For 6 crystals of space group Pmn2_1 that contain hydrogen, the volume per atom, lattice parameter b and lattice parameter c were calculated with PET-OMAD-S using UPET, and the results are collected below.

```json
[
  {"crystal": "AlHO2", "volume per atom (Å³)": 7.01, "b (Å)": 4.19, "c (Å)": 4.71},
  {"crystal": "GaHO2", "volume per atom (Å³)": 7.85, "b (Å)": 4.31, "c (Å)": 4.91},
  {"crystal": "InHO2", "volume per atom (Å³)": 9.94, "b (Å)": 4.56, "c (Å)": 5.30},
  {"crystal": "YHO2", "volume per atom (Å³)": 11.24, "b (Å)": 4.78, "c (Å)": 5.43},
  {"crystal": "LuHO2", "volume per atom (Å³)": 10.85, "b (Å)": 4.85, "c (Å)": 5.49},
  {"crystal": "CaPbH4", "volume per atom (Å³)": 12.42, "b (Å)": 5.95, "c (Å)": 7.01}
]
```

The volume per atom is largest for CaPbH4, at 12.42 Å³, and smallest for AlHO2, at 7.01 Å³. Across the table, a larger lattice parameter c and a larger volume per atom generally occur together. LuHO2 runs against this trend: its lattice parameter c is larger than that of YHO2 (5.49 Å against 5.43 Å), yet its volume per atom is smaller (10.85 Å³ against 11.24 Å³).